### Crystals with the rock-salt structure: electronic permittivity and minimum direct gap

The 11 crystals with the rock-salt structure in the table come with their electronic permittivity and minimum direct gap. These are LDA results from Quantum ESPRESSO 7.5. The crystal structures were relaxed beforehand with PBEsol. Mean atomic masses were not calculated. They were taken from the formulas.

```
crystal,mean atomic mass (u),electronic relative permittivity,minimum direct gap (eV)
LiH,4.0,4.9,2.59
BeO,12.5,3.7,8.78
LiF,13.0,2.1,9.03
KH,20.1,2.9,3.06
AlN,20.5,5.0,5.76
LiCl,21.2,3.1,6.22
MgS,28.2,5.6,3.60
CaS,36.1,5.3,2.92
RbH,43.2,3.1,2.49
SrS,59.8,4.9,2.70
CsH,67.0,3.4,1.88
```

The electronic permittivity ranges from 2.1 for LiF to 5.6 for MgS. The mean atomic mass does not follow the electronic permittivity in any obvious way.